**Calculated values of electron affinity, ionisation energy, mean nearest-neighbour distance and band gap for films that contain titanium**

We report the electron affinity, ionisation energy, mean nearest-neighbour distance and band gap of 15 films that contain titanium. Each value was calculated with r2SCAN, as implemented in the unnamed code.

| crystal | crystal structure | film | electron affinity (eV) | ionisation energy (eV) | mean nearest-neighbour distance (Å) | band gap (eV) |
|---|---|---|---|---|---|---|
| TiSiO4(100) | Cmmm | 12.6 Å | 6.27 | 7.9 | 1.7748 | 1.6 |
| TiGeO4(010) | Cmmm | 6.4 Å | 5.96 | 8.2 | 1.8389 | 2.2 |
| Hf2Ti2SeO7(100) | – | 12 Å, Se at the surface | 4.71 | 6.2 | 1.9556 | 1.5 |
| TiO2(100) | Pbcn | 4.5 Å | 4.68 | 8.2 | 1.7844 | 3.5 |
| ZrTiO4(100) | Pmma | 9.7 Å | 4.05 | 6.7 | 1.9414 | 2.6 |
| KLaTi2O6(100) | I-42m | 8.2 Å | 3.65 | 6.4 | 1.9988 | 2.7 |
| TiCoO3(0001) | R-3 | 9.3 Å | 3.46 | 4.5 | 1.8899 | 1.1 |
| TiZnO3(0001) | R-3 | 9.2 Å | 3.03 | 6.6 | 1.8863 | 3.6 |
| ThTi2O6(010) | C2/m | 5.7 Å | 2.92 | 6.3 | 1.8906 | 3.3 |
| LiLaTiO4(100) | P4/nmm | 9.4 Å | 2.44 | 5.2 | 2.0165 | 2.7 |
| K2TiF6(10-10) | P-3m1 | 14.8 Å | 2.41 | 7.8 | 2.0654 | 5.4 |
| MgTiO3(0001) | R-3 | 18.5 Å | 1.99 | 6.0 | 1.8936 | 4.0 |
| Sr2ZrTiO6(100) | I4/m | 5.6 Å | 1.59 | 5.6 | 2.0112 | 4.1 |
| Sr2TiO4(100) | I4/mmm | 7.7 Å | 1.40 | 4.1 | 2.0768 | 2.7 |
| SrZrTiPbO6(100) | I-4 | 5.7 Å | 1.35 | 5.0 | 1.9824 | 3.7 |

A higher ionisation energy is, in most cases, accompanied by a larger electron affinity. The trend does not hold for K2TiF6(10-10) and Hf2Ti2SeO7(100). Although the ionisation energy of K2TiF6(10-10) is higher (7.8 eV compared with 6.2 eV), its electron affinity is smaller, at 2.41 eV against 4.71 eV. MgTiO3(0001) and TiCoO3(0001) likewise do not follow the tendency. The ionisation energy is higher for MgTiO3(0001) (6.0 eV) than for TiCoO3(0001) (4.5 eV), whereas the electron affinity is smaller for MgTiO3(0001) (1.99 eV) than for TiCoO3(0001) (3.46 eV). TiSiO4(100) and K2TiF6(10-10) have nearly the same ionisation energy (7.9 eV and 7.8 eV) but clearly different values of the electron affinity (6.27 eV and 2.41 eV). The electron affinity is largest for TiSiO4(100) (6.27 eV) and smallest for SrZrTiPbO6(100) (1.35 eV). Averaged over the 3 crystals that contain strontium, the electron affinity is 1.45 eV, against 3.80 eV for the other crystals.